# Results for crystals that contain arsenic: effective electron mass, volume per atom and band gap

For 8 crystals that contain arsenic, the table gives the effective electron mass, volume per atom and band gap. The values come from calculations with r2SCAN, carried out in VASP 6.6.1.

| crystal | structure | electron mass (mₑ) | volume per atom (Å³) | band gap (eV) |
|---|---|---|---|---|
| Ga4As3P | Amm2 | 0.076 | 22.08 | 1.21 |
| Al4SbAsP2 | P-42m | 0.240 | 23.14 | 0.89 |
| GaB5As6 | Pmm2 | 0.290 | 15.03 | 0.59 |
| Al7InSb3As2P3 | Pm | 0.299 | 24.86 | 0.81 |
| AlGa2AsP2 | P3m1 | 0.362 | 21.13 | 1.62 |
| Tl2SnAs2S6 | P-3 | 0.403 | 25.93 | 1.28 |
| GaAsO4 | P3_121 | 0.424 | 13.81 | 3.99 |
| CaSbAsO6 | P312 | 0.429 | 12.48 | 3.84 |

The effective electron mass broadly follows the band gap. The tendency does not hold for Ga4As3P and GaB5As6. Although the band gap is larger for Ga4As3P, at 1.21 eV compared with 0.59 eV, its effective electron mass of 0.076 mₑ is smaller than the 0.290 mₑ of GaB5As6. A mean effective electron mass of 0.244 mₑ holds for the 4 crystals that contain phosphorus. The rest have a mean of 0.387 mₑ. Among these crystals, CaSbAsO6 reaches the largest effective electron mass. The crystal with the smallest effective electron mass is Ga4As3P.